The table lists minimum direct gaps for 6 crystals that contain beryllium, calculated with LDA in FLEUR. All structures had been relaxed with r2SCAN before these calculations. Mean atomic masses are taken from the formulas, not from the calculations.

```
crystal,minimum direct gap (eV),mean atomic mass (u)
ZnBeTe2 (Pmc2_1),1.8,82
BeCd3S4 (I-42m),1.4,59
BeAg2SnS4 (I-4),0.8,59
ZnBeSe2 (Pmc2_1),2.1,58
BeSe (NiAs type),2.3,44
ZnBeS2 (Pmc2_1),3.1,35
```

Crystals with a higher mean atomic mass mostly have a smaller minimum direct gap. Against this tendency, ZnBeTe2 has a higher mean atomic mass than BeAg2SnS4 (82 u against 59 u) and still a larger minimum direct gap (1.8 eV against 0.8 eV). The mean atomic mass of BeAg2SnS4 (59 u) is close to that of ZnBeSe2 (58 u), yet their minimum direct gap differs clearly, 0.8 eV against 2.1 eV. The mean minimum direct gap is 2.3 eV for the 3 crystals that contain zinc and 1.5 eV for the remainder.